Calculations with r2SCAN+D4 in VASP 6.6.1 give the band gap and volume per atom of the 9 crystals with the rock-salt structure listed here.

| crystal | band gap (eV) | volume per atom (Å³) |
|---|---|---|
| CdSe | 0.000 | 22.75 |
| LuS | 0.000 | 18.99 |
| LaBi | 0.000 | 36.60 |
| LaSb | 0.000 | 34.95 |
| NaI | 4.536 | 32.85 |
| NaBr | 5.098 | 25.56 |
| NaCl | 6.122 | 21.41 |
| NaF | 7.442 | 11.88 |
| LiF | 10.695 | 7.82 |

The largest volume per atom in the table belongs to LaBi (36.60 Å³), the smallest to LiF (7.82 Å³). As a rule, a larger volume per atom goes with a smaller band gap, though the pattern is not strict.

One counterexample is NaBr, whose volume per atom of 25.56 Å³ is larger than that of LuS (18.99 Å³), although its band gap, 5.098 eV, is larger than the 0.000 eV of LuS. Along NaF 11.88 Å³, NaCl 21.41 Å³, NaBr 25.56 Å³, NaI 32.85 Å³, one element changes down a single group, and each step brings a larger value of the volume per atom.